For 7 crystals that contain carbon, I ran PBEsol+D3(BJ) calculations in PySCF and collected the minimum direct gaps in the table below. These runs start from structures that had already been relaxed with PBEsol. Unlike the other columns, the mean atomic mass comes from the formula, not from the calculations.

```
crystal    structure  mean atomic mass (u)  minimum direct gap (eV)
CO2         P4_32_12                    15                    6.727
GeC         wurtzite                    42                    3.177
Si3SnC4         P3m1                    31                    2.524
Si3PbC4         P3m1                    42                    1.604
SiC           P6_3mc                    20                    3.457
SiC      zinc blende                    20                    4.468
Si3GeC4         P3m1                    26                    3.104
```

The extremes of the minimum direct gap are CO2 at 6.727 eV and Si3PbC4 at 1.604 eV. There is a tendency for the minimum direct gap to be smaller where the mean atomic mass is higher. The trend breaks for GeC and Si3SnC4. Although GeC has the higher mean atomic mass of the two (42 u and 31 u), its minimum direct gap is larger, at 3.177 eV against 2.524 eV. For Si3GeC4 3.104 eV, Si3SnC4 2.524 eV, Si3PbC4 1.604 eV, where only one element moves down the group, the minimum direct gap goes down each time.